**Computed Debye temperature, Young's modulus and volume per atom for a set of crystals of three elements**

Each row gives the calculated Debye temperature, Young's modulus and volume per atom for one of 13 crystals of three elements. The calculations used rev-vdW-DF2, run in CP2K 2026.2.

| crystal | structure | elastic Debye temperature (K) | Young's modulus (GPa) | volume per atom (Å³) |
|---|---|---|---|---|
| BaPd2P2 | I4/mmm | 309 | 113.66 | 19.344 |
| GaAlN2 | P-4m2 | 718 | 273.07 | 11.189 |
| Si3Ge5Pb2 | I-4m2 | 265 | 77.31 | 26.220 |
| LiIn2Rh | Heusler | 266 | 91.71 | 17.354 |
| Ti3InC | Pm-3m | 521 | 225.69 | 15.176 |
| Sc3GaGe | Pm-3m | 351 | 88.62 | 24.974 |
| Mg2AlIn | P2/m | 271 | 48.71 | 22.338 |
| Sc3GaSi | Pm-3m | 397 | 95.33 | 24.146 |
| GaInN2 | P-4m2 | 456 | 178.88 | 13.857 |
| Li2NiO2 | Immm | 578 | 128.03 | 9.447 |
| Si2SnC | Fmm2 | 458 | 138.56 | 19.149 |
| RuAsP | Pmn2_1 | 537 | 291.76 | 16.032 |
| Pb4Te3S | Pm-3m | 185 | 62.46 | 34.135 |

No crystal in the table exceeds the Young's modulus of RuAsP, which is 291.76 GPa. None falls below that of Mg2AlIn, which is 48.71 GPa. The Young's modulus and the Debye temperature broadly increase together across the table. Si3Ge5Pb2 and Mg2AlIn depart from this. Si3Ge5Pb2 has the higher Young's modulus (77.31 GPa against 48.71 GPa), yet its Debye temperature is lower (265 K against 271 K). Another case concerns Ti3InC and Li2NiO2. The Young's modulus is higher for Ti3InC (225.69 GPa versus 128.03 GPa), and yet the Debye temperature of Ti3InC (521 K) is lower than that of Li2NiO2 (578 K).